# Effective electron mass and minimum direct gap of crystals that contain zirconium

I calculated the effective electron mass and minimum direct gap of 10 crystals that contain zirconium with PBE+U, using SIESTA 5.4.2, and collected the results in the table below. The structures used here had already been relaxed with r2SCAN. Unlike the other columns, the mean atomic mass needs no calculation beyond the formula.

\begin{tabular}{lrrr}
\hline
crystal & electron mass (mₑ) & minimum direct gap (eV) & mean atomic mass (u) \\
\hline
SrZrAl2O6 (I-42m) & 1.285 & 2.8 & 32.88 \\
SrZrAl2O6 (P4/mmm) & 0.604 & 2.3 & 32.88 \\
KScZr2O6 (Pmm2) & 0.893 & 3.9 & 36.25 \\
KScZr2O6 (Amm2) & 1.520 & 3.6 & 36.25 \\
Sr3ZrTi2O9 (Cmmm) & 0.630 & 2.8 & 39.59 \\
Ba3ZrTi2O9 (Amm2) & 0.756 & 3.3 & 49.53 \\
ZrHf3O8 (Immm) & 0.861 & 3.7 & 62.89 \\
ZrTiPb2O6 (Fm-3m) & 0.270 & 2.5 & 64.95 \\
PbZrO3 (cubic perovskite) & 0.275 & 2.4 & 69.28 \\
ZrSn2Pb3O9 (Cmmm) & 0.389 & 2.7 & 72.95 \\
\hline
\end{tabular}

In this table KScZr2O6 (Pmm2) reaches the largest minimum direct gap, 3.9 eV, while SrZrAl2O6 (P4/mmm) has the smallest minimum direct gap, 2.3 eV. Crystals with a larger minimum direct gap mostly have a larger effective electron mass as well. Against this tendency, the effective electron mass of KScZr2O6 (Pmm2) (0.893 mₑ) is smaller than that of KScZr2O6 (Amm2) (1.520 mₑ), although KScZr2O6 (Pmm2) has a larger minimum direct gap (3.9 eV against 3.6 eV). The mean minimum direct gap comes to 2.5 eV over the 3 crystals that contain lead, and to 3.2 eV over all others.